The table below lists the Debye temperature, elastic constant C13 and elastic constant C12 of 8 crystals of three elements, which I calculated with PBEsol in the unnamed code.

```
crystal              elastic Debye temperature (K)  C13 (GPa)  C12 (GPa)
Sm2TeS2 (P-3m1)                                201      36.26       47.6
Ta2Al3Ni (P6_3/mmc)                            488     103.97       81.2
Ca2Ti2O5 (P4/mmm)                              619      69.32      167.7
ZrW3C4 (R-3m)                                  563     257.97      203.1
ThB2C (R-3m)                                   541     100.95       66.9
HfTiO4 (P6_3)                                  257      74.75       77.9
HfTaC2 (P4/nmm)                                581     109.86      203.7
YGaO3 (P6_3cm)                                 533     139.54      109.0
```

Ca2Ti2O5 has the highest Debye temperature in the table, at 619 K, while the lowest Debye temperature, 201 K, belongs to Sm2TeS2. In general, the elastic constant C12 is higher where the Debye temperature is higher, though not in every case. For ThB2C and Ta2Al3Ni, the trend is reversed: ThB2C has the higher Debye temperature of the two (541 K and 488 K), but the elastic constant C12 of ThB2C (66.9 GPa) is lower than that of Ta2Al3Ni (81.2 GPa). The 3 crystals that contain carbon have a mean Debye temperature of 562 K, compared with 420 K for the others.